This table covers 11 point defects in crystals that contain cobalt. For each it gives change in volume per atom and distance to the site's neighbours, as calculated with PET-OMat-S using UPET.

| crystal | crystal structure | defect | change in volume (%) | mean distance to neighbours (Å) |
|---|---|---|---|---|
| Co2NiSi6 | P-3m1 | 25% Fe | 0.4 | 2.3220 |
| YCo5 | P6/mmm | 10% Fe | 0.8 | 2.4329 |
| CrCo2Si | Heusler | As-doped, cell of 32 atoms | 0.9 | 2.4680 |
| Fe7Co | Im-3m | 14.3% Zn | 2.6 | 2.4830 |
| Co3Mo | P6_3/mmc | 25% W | 0.2 | 2.5442 |
| FeCo7 | P4/mmm | 3.57% Au | 2.1 | 2.5791 |
| Co5Ir3 | Fmm2 | 8.33% Au, −3.6% biaxial strain in the (100) plane | 1.1 | 2.5936 |
| Fe5Co4Pt | P4/mmm | 25% Ni | 0.0 | 2.6241 |
| Al5Co2 | C2/m | 12.5% Fe | 0.0 | 2.6621 |
| Fe2CoPt | Pmm2 | Ni-doped, cell of 24 atoms | -1.6 | 2.7068 |
| Co3RuSi4 | R3 | 6.25% Bi | 4.1 | 2.7460 |

Of these crystals, Co3RuSi4 with 6.25% Bi has the largest distance to the site's neighbours, at 2.7460 Å. Co2NiSi6 with 25% Fe has the smallest distance to the site's neighbours, at 2.3220 Å. Sorting these crystals by distance to the site's neighbours gives no clear order in change in volume per atom.